Using GPAW with revPBE, we computed the band gaps for a set of 7 crystals that contain germanium, listed in the table that follows. Before these calculations, all structures had been relaxed with PBEsol. Unlike the other columns, the mean atomic mass is taken straight from the formula.

| crystal | structure | band gap (eV) | mean atomic mass (u) |
|---|---|---|---|
| Ge3Sn3P7N | P-6 | 0.00 | 57 |
| ZrGeSnC | Pmm2 | 0.00 | 74 |
| Ti2Ga2GeSn | P4mm | 0.00 | 71 |
| ZnGeN2 | Pna2_1 | 1.93 | 42 |
| SiGeO4 | P2_1/c | 3.06 | 27 |
| GeO2 | P3_221 | 3.53 | 35 |
| ZrHfGe2O8 | I-4m2 | 4.44 | 45 |

The mean band gap is 0.00 eV among the 3 crystals that contain tin and 3.24 eV among the rest. There is a general tendency for a larger band gap to come with a lower mean atomic mass, with some exceptions. Not every crystal fits, though. ZrHfGe2O8 has a band gap of 4.44 eV against 3.06 eV for SiGeO4, but its mean atomic mass, at 45 u, is higher than the 27 u of SiGeO4.